## Calculated minimum direct gap and effective electron mass of crystals that contain zinc

Below are the minimum direct gap and effective electron mass of 6 crystals that contain zinc. All values come from calculations with PBEsol+D3(BJ) in SIESTA 5.4.2. All calculations start from structures previously relaxed with PBE.

| crystal | structure | minimum direct gap (eV) | electron mass (mₑ) |
|---|---|---|---|
| Zn2Al3GaO8 | Cm | 2.23 | 0.29 |
| Zn5TeSeS3 | Imm2 | 1.14 | 0.12 |
| MgZn2CdO4 | P3m1 | 0.54 | 0.16 |
| ZnS | P6_3mc | 2.17 | 0.17 |
| Zn3SiO5 | P4/nmm | 1.82 | 0.27 |
| Zn5CdSeS5 | P3m1 | 1.29 | 0.14 |

At 0.29 mₑ, the effective electron mass of Zn2Al3GaO8 is the largest in the set. That of Zn5TeSeS3, 0.12 mₑ, is the smallest. Crystals with a larger minimum direct gap mostly have a larger effective electron mass as well. With a minimum direct gap of 1.14 eV, Zn5TeSeS3 exceeds MgZn2CdO4 (0.54 eV) in this respect, yet the effective electron mass of Zn5TeSeS3, 0.12 mₑ, is smaller than that of MgZn2CdO4, 0.16 mₑ.